Band gaps of crystals of three elements

We report here the band gaps of 20 crystals of three elements, as calculated at the PBE level in GPAW 26.7.0. Prior to these calculations, all structures were relaxed with PBEsol. The mean atomic mass is not a calculated quantity but follows directly from the chemical formula.

```
crystal	structure	mean atomic mass (u)	band gap (eV)
ZnPbTe2	R-3m	131.94	0.000
Hf3PbSe8	Cmmm	114.54	0.000
NiAg2Sn	P4/nmm	98.29	0.000
Zn4Te3S	P-43m	84.55	1.131
W2MoN3	P-6m2	84.28	0.000
ZrHfSi2	Pmm2	81.47	0.000
AlAgSe2	I-42d	73.20	1.178
Ga2SbP	P-4m2	73.05	0.198
LuTaO4	P-4m2	69.99	2.021
AlIn3P4	Pmmm	61.92	0.000
NaAgCl2	P3m1	50.44	1.992
LuAlO3	I4/mcm	49.99	4.049
HfTiO4	P2_12_12	48.39	2.642
MnZnS2	Cm	46.11	1.229
LuPO4	P2_1/c	44.99	5.830
SnSe2O6	P2_1/c	41.41	3.324
MgGe3O4	P2_1/m	38.27	1.206
K2SnF6	P-3	34.54	5.420
Mg3CdO4	Pm-3m	31.17	1.154
CaSO4	F-43m	22.69	5.028
```

The 3 crystals that contain lutetium have a mean band gap of 3.967 eV, compared with 1.441 eV for the remainder. In general, the band gap tends to be smaller where the mean atomic mass is higher. The comparison of LuAlO3 with Mg3CdO4 runs counter to this trend. Although LuAlO3 has the higher mean atomic mass of the two (49.99 u against 31.17 u), its band gap is larger (4.049 eV against 1.154 eV).

The band gaps obtained with PBE generally underestimate those found by experiment.